The table below gives the Young's modulus and mean nearest-neighbour distance for 10 crystals that contain indium. All values were obtained from PET-OMAD-S calculations carried out in UPET.

```
crystal       structure  Young's modulus (GPa)  mean nearest-neighbour distance (Å)
AlInB2N4            R3m                 174.03                                 1.68
Al3InN4          I4/mmm                 379.03                                 2.05
YSc4Al4InN10        P-1                 329.52                                 2.11
AlGaInAs3            Cm                  78.12                                 2.48
AlIn3As4          I-42m                  68.57                                 2.53
In5As3P2            R3m                  70.04                                 2.58
In4As3P             R3m                  68.95                                 2.60
Y6InPbC2         P4/mmm                 154.76                                 2.63
In6Sb3AsP2         Pmm2                  57.26                                 2.67
Ca6InAu            C2/m                  32.96                                 3.10
```

In general, the Young's modulus decreases as the mean nearest-neighbour distance increases, so that a larger mean nearest-neighbour distance mostly goes with a lower Young's modulus. For Y6InPbC2 and AlIn3As4 the trend is reversed: Y6InPbC2 has the larger mean nearest-neighbour distance of the two (2.63 Å against 2.53 Å), while its Young's modulus is higher (154.76 GPa against 68.57 GPa). Values of the mean nearest-neighbour distance span the interval between 1.68 Å, found for AlInB2N4, and 3.10 Å, found for Ca6InAu.